For 14 crystals that contain hafnium, the mean nearest-neighbour distance, Fermi velocity and density of states near the Fermi level given below were obtained from PBEsol calculations carried out in Quantum ESPRESSO 7.5.

```
crystal   structure  mean nearest-neighbour distance (Å)  mean Fermi velocity (×10⁵ m/s)  DOS within 0.2 eV of the Fermi level (states/eV per atom)
HfTi      CsCl type                                2.906                             3.1                                                       2.14
Hf2Pd        I4/mmm                                2.849                             4.9                                                       0.60
HfGaAu2     Heusler                                2.832                             8.0                                                       0.35
Hf2GaRh        Pmmm                                2.830                             3.9                                                       0.84
CaHfAs2        R-3m                                2.759                             6.4                                                       0.16
ZrHfSiGe       Pmmm                                2.720                             4.1                                                       0.43
Hf2NiCu        Amm2                                2.612                             2.2                                                       0.97
HfFe2W       P4/mmm                                2.595                             3.2                                                       0.79
HfGeSnC         R3m                                2.249                             4.2                                                       0.47
HfAlC2       P4/mmm                                2.220                             4.4                                                       0.59
HfTiN2        P-3m1                                2.191                             4.4                                                       0.40
HfTiCN          R3m                                2.186                             6.7                                                       0.29
HfTiNO          R3m                                2.147                             5.5                                                       0.42
HfVCN        P4/mmm                                2.141                             4.5                                                       0.60
```

- With 2.14 states/eV per atom, HfTi has the highest density of states near the Fermi level of all entries, whereas the density of states near the Fermi level of CaHfAs2, 0.16 states/eV per atom, is the lowest.
- A higher density of states near the Fermi level is, for most entries, accompanied by a lower Fermi velocity.
- Hf2Pd and ZrHfSiGe run counter to this tendency. With 0.60 states/eV per atom, Hf2Pd has a higher density of states near the Fermi level than ZrHfSiGe with 0.43 states/eV per atom, but a higher Fermi velocity: 4.9 ×10⁵ m/s compared with 4.1 ×10⁵ m/s.
- Likewise, HfVCN combines a higher density of states near the Fermi level than HfGeSnC (0.60 states/eV per atom versus 0.47 states/eV per atom) with a higher Fermi velocity (4.5 ×10⁵ m/s versus 4.2 ×10⁵ m/s).

Calculations such as these cannot establish that every crystal listed can be made. Some of them exist only on paper.